The table lists the defect formation energy, outward shift of the neighbours and maximum shift of a host atom of 13 point defects in crystals that contain aluminium, calculated with MACE-MPA-0 in MACE.

```
crystal      crystal structure                                                                        defect  defect formation energy (eV)  mean outward shift of neighbours (Å)  max. shift of a host atom (Å)
Al3Ga2BN6                 P31m                                           Al-on-Ga antisite, cell of 36 atoms                         -1.75                                 -0.05                          0.059
ZnAlInSe4                  I-4                                           Al-on-In antisite, cell of 35 atoms                         -0.78                                 -0.19                          0.192
Al2RuB6                   R-3m                                                  Al vacancy, cell of 35 atoms                         -0.22                                  0.08                          0.417
Al2Ru                   I4/mmm  Ru-on-Al antisite, −0.5% biaxial strain in the (001) plane, cell of 27 atoms                          0.39                                 -0.01                          0.285
AlGaIn2P4                 Pmm2                                           In-on-Ga antisite, cell of 32 atoms                          0.39                                  0.14                          0.140
Al5GaSb4As2                 C2                             As-on-Al antisite (site 2 of 5), cell of 36 atoms                          1.16                                  0.08                          0.090
SrAl2              cubic Laves                                           Sr-on-Al antisite, cell of 48 atoms                          1.31                                  0.20                          0.200
TaNb3Al12                 P2/m                             Nb-on-Al antisite (site 6 of 6), cell of 32 atoms                          1.93                                  0.02                          0.065
TaAl                      R-3m                                                  Al vacancy, cell of 31 atoms                          2.12                                 -0.02                          0.062
AlGaCu2S4                  I-4                                           Cu-on-Al antisite, cell of 32 atoms                          2.19                                  0.00                          0.081
BaAl4PbTe8                P422                                    Al vacancy (site 2 of 2), cell of 27 atoms                          2.68                                 -0.18                          0.758
Al5GaSb6                    Cm                                    Sb vacancy (site 2 of 6), cell of 35 atoms                          3.05                                 -0.60                          0.690
ScAl3C3               P6_3/mmc                                                  Sc vacancy, cell of 55 atoms                          5.64                                  0.09                          0.161
```

The maximum shift of a host atom does not follow the outward shift of the neighbours in any clear way here. The largest outward shift of the neighbours in the table belongs to the Sr-on-Al antisite in SrAl2 (0.20 Å), the smallest to the Sb vacancy in Al5GaSb6 (-0.60 Å). The energies listed are for neutral defects, where atoms are exchanged with the pure elements.